Crystals of space group R-3m that contain oxygen: band gap and density

The following table covers 7 crystals of space group R-3m that contain oxygen. The band gap and density given there were calculated in the unnamed code with PBEsol.

| crystal | band gap (eV) | density (g/cm³) |
|---|---|---|
| NiO2 | 1.18 | 4.56 |
| FeAgO2 | 1.07 | 6.52 |
| CuRhO2 | 0.71 | 7.16 |
| RhAgO2 | 0.42 | 8.06 |
| Mg3Cd5O8 | 0.18 | 6.80 |
| CoPdO2 | 0.00 | 8.13 |
| CoO | 0.00 | 6.94 |

The band gap and the density tend to move in opposite directions: crystals with a larger band gap mostly show a lower density. For CuRhO2 and Mg3Cd5O8 the tendency is reversed. The band gap is 0.71 eV for CuRhO2 and 0.18 eV for Mg3Cd5O8, while the density is 7.16 g/cm³ and 6.80 g/cm³, so that the density of CuRhO2 is higher despite its larger band gap.